This table holds transverse speed of sound, longitudinal speed of sound, shear modulus and Poisson's ratio of 9 crystals that contain oxygen. None of it is measured. I calculated everything with PBE+U in the unnamed code.

| crystal | transverse speed of sound (km/s) | longitudinal speed of sound (km/s) | shear modulus (GPa) | Poisson's ratio |
|---|---|---|---|---|
| BaSrZrTiO6 (F-43m) | 4.1 | 7.15 | 95.1 | 0.25 |
| ZrGeO4 (Cmmm) | 4.3 | 7.81 | 102.6 | 0.28 |
| La2ZrPbO6 (R-3) | 2.5 | 4.67 | 43.2 | 0.29 |
| Zn2AlGa2InO8 (C2/m) | 3.6 | 6.74 | 76.3 | 0.29 |
| La2SnPbO6 (R-3) | 2.4 | 4.45 | 40.1 | 0.30 |
| La2TiPbO6 (R-3) | 2.5 | 4.68 | 41.9 | 0.30 |
| ScGaCu2O4 (P-3m1) | 3.0 | 6.18 | 46.5 | 0.35 |
| SiGeO4 (F-43m) | 4.1 | 8.69 | 39.8 | 0.36 |
| GaInCu2O4 (P-3m1) | 2.5 | 5.43 | 39.2 | 0.36 |

Of all entries, ZrGeO4 has the highest shear modulus (102.6 GPa) and GaInCu2O4 the lowest (39.2 GPa). Where the Poisson's ratio is higher, the shear modulus is mostly lower. ScGaCu2O4 and La2SnPbO6 go against this. ScGaCu2O4 has the higher Poisson's ratio (0.35 against 0.30), yet its shear modulus is higher: 46.5 GPa against 40.1 GPa. Crystals that contain zirconium (3 of them) show a mean shear modulus of 80.3 GPa. The others show 47.3 GPa. I cannot tell from these calculations whether every crystal here can be made. Some of them exist only on paper.